This table covers 8 crystals of space group I4_1/amd. For each it gives Grüneisen parameter, elastic constant C11 and elastic constant C33, as calculated with PBEsol using Quantum ESPRESSO 7.5.

```
crystal  Grüneisen parameter at 300 K  C11 (GPa)  C33 (GPa)
HfSiO4                           0.74        433     488.27
ZrTiO4                           0.70        333     372.15
YTaO4                            0.60        242     267.28
TiO2                             1.02        357     194.04
CaSi2                            1.30         80     185.78
SrSi2                            1.41         87     168.71
CaWO4                            0.87        152     149.84
SiSn2                            1.86        123     104.17
```

Crystals with a higher elastic constant C33 mostly have a smaller Grüneisen parameter. One exception is HfSiO4 against YTaO4. HfSiO4 has the higher elastic constant C33 (488.27 GPa against 267.28 GPa), but its Grüneisen parameter is larger: 0.74 against 0.60. CaSi2 against CaWO4 is a further exception. For CaSi2 the elastic constant C33 is 185.78 GPa, for CaWO4 it is 149.84 GPa, so CaSi2 has the higher elastic constant C33. The Grüneisen parameter of CaSi2 is 1.30, which is larger than 0.87. Of these crystals, 5 contain oxygen. Their mean Grüneisen parameter is 0.79, against 1.52 for the others. SiSn2 has the largest Grüneisen parameter in the table, 1.86. YTaO4 has the smallest Grüneisen parameter, 0.60.